Calculated values (LDA, PySCF 2.15.1) of the band gaps are listed for 9 crystals of two elements. The crystal structures were relaxed beforehand with HSE06+D3. The mean atomic mass is not a calculated result. It follows from the formula.

| crystal | band gap (eV) | mean atomic mass (u) |
|---|---|---|
| CO2 (Pnma) | 7.798 | 14.67 |
| CS2 (rutile) | 2.997 | 25.38 |
| NiO2 (CdI2 type) | 0.855 | 30.23 |
| SnS2 (R-3m) | 1.297 | 60.94 |
| SnS2 (CdI2 type) | 1.314 | 60.94 |
| SbS2 (C2/m) | 0.657 | 61.96 |
| HfS3 (P2_1/m) | 0.960 | 68.67 |
| HgCl2 (fluorite) | 0.000 | 90.50 |
| Bi2Te3 (R3m) | 0.230 | 160.15 |

The band gap is largest for CO2 (7.798 eV) and smallest for HgCl2 (0.000 eV). Crystals with a higher mean atomic mass mostly have a smaller band gap. Counterexample: SnS2 (R-3m) and NiO2. Mean atomic mass: 60.94 u and 30.23 u. Band gap: 1.297 eV and 0.855 eV. So SnS2 (R-3m) has the higher mean atomic mass and yet the larger band gap.